For 6 crystals of space group P6/mmm that contain silver, I computed the elastic constant C33, elastic constant C44 and mean nearest-neighbour distance with the unnamed plane-wave code at the PBEsol level, and the results are collected in the following table.

| crystal | C33 (GPa) | C44 (GPa) | mean nearest-neighbour distance (Å) |
|---|---|---|---|
| ThLaAg4 | 74 | 28 | 2.938 |
| LaAg2 | 48 | 25 | 2.932 |
| ThAg2 | 124 | 35 | 2.929 |
| NaAg2 | 114 | 7 | 2.802 |
| In2Ni3Ag | 223 | 41 | 2.584 |
| LaAg3B2 | 173 | 77 | 2.448 |

ThLaAg4 has the largest mean nearest-neighbour distance in the table, at 2.938 Å, while LaAg3B2 has the smallest, at 2.448 Å. The table shows a general trend of lower elastic constants C33 in crystals with larger mean nearest-neighbour distances. ThLaAg4 does not fit this tendency: its mean nearest-neighbour distance is larger than that of LaAg2 (2.938 Å against 2.932 Å), yet its elastic constant C33 is higher (74 GPa against 48 GPa). A similar mean nearest-neighbour distance need not mean a similar elastic constant C33. LaAg2 and ThAg2 have mean nearest-neighbour distances of 2.932 Å and 2.929 Å, but elastic constants C33 of 48 GPa and 124 GPa.